**Layer spacing and interlayer binding energy of sheets that contain tellurium**

Below are 13 sheets that contain tellurium. Their layer spacing and interlayer binding energy come from calculations with r2SCAN+D3(BJ) in GPAW 26.7.0.

```
crystal                            form  layer spacing (Å)  binding energy of the two layers (J/m²)
Ti2PTe2             parallel, Te over P               9.65                                   0.4413
GaInTe2      parallel, Te over a hollow               8.74                                   0.2344
ZnSnTe2   turned 180°, Te over a hollow               8.32                                   0.2674
Bi2Te2Se        turned 180°, Te over Te              10.35                                   0.3029
MoTeS              parallel, Te over Mo               6.66                                   0.4272
GaInTeSe        turned 180°, Te over Se               9.21                                   0.1517
Bi2TeSe2           parallel, Se over Te               9.97                                   0.3108
Bi2Te2S             parallel, Te over S              10.18                                   0.2994
WTeS             turned 180°, S over Te               7.21                                   0.3108
ScSbTe3         turned 180°, Te over Te              11.05                                   0.1981
HgPbTe2         turned 180°, Te over Te               9.44                                   0.1449
Ga2TeSe         turned 180°, Se over Ga               8.30                                   0.2431
HfTeSe          turned 180°, Se over Te               7.18                                   0.2048
```

There is no clear trend between layer spacing and interlayer binding energy in this set of crystals. In the table, the interlayer binding energy ranges from 0.1449 J/m² for HgPbTe2 to 0.4413 J/m² for Ti2PTe2. So Ti2PTe2 has the highest interlayer binding energy and HgPbTe2 the lowest interlayer binding energy.